A table of computed maximum atomic spin moment, surface energy and mean nearest-neighbour distance for films that contain rhodium

Using PBEsol in the unnamed code, we computed the maximum atomic spin moment, surface energy and mean nearest-neighbour distance of 7 films that contain rhodium. The table summarizes these results.

\begin{tabular}{lrrrrr}
\hline
crystal & crystal structure & film & max. spin moment of an atom (μB) & surface energy (J/m²) & mean nearest-neighbour distance (Å) \\
\hline
K2RhF6(10-10) & P-3m1 & 4.9 Å & 0.527 & 0.215 & 2.09 \\
Co2RhRu2(11-20) & R3m & 7.8 Å & 1.648 & 2.922 & 2.45 \\
CoRh(100) & C2/m & 16.6 Å & 1.884 & 2.377 & 2.50 \\
Co3Rh(311) & Cu3Au type & 6.5 Å & 1.954 & 2.770 & 2.39 \\
CoPt2Rh(010) & C2/m & 5.4 Å & 2.095 & 2.449 & 2.51 \\
TiMnRhGe(110) & F-43m & 10.5 Å & 2.778 & 2.185 & 2.51 \\
MnRhSb(110) & half-Heusler & 6.4 Å & 3.852 & 1.460 & 2.56 \\
\hline
\end{tabular}

At 2.56 Å, MnRhSb(110) shows the largest mean nearest-neighbour distance of the set. K2RhF6(10-10) shows the smallest, with 2.09 Å. We observe a positive trend between the mean nearest-neighbour distance and the maximum atomic spin moment. Exceptions may occur. An exception appears for Co2RhRu2(11-20) and Co3Rh(311). Their mean nearest-neighbour distances are 2.45 Å and 2.39 Å, so the mean nearest-neighbour distance of Co2RhRu2(11-20) is larger. Their maximum atomic spin moments are 1.648 μB and 1.954 μB, so the maximum atomic spin moment of Co2RhRu2(11-20) is smaller.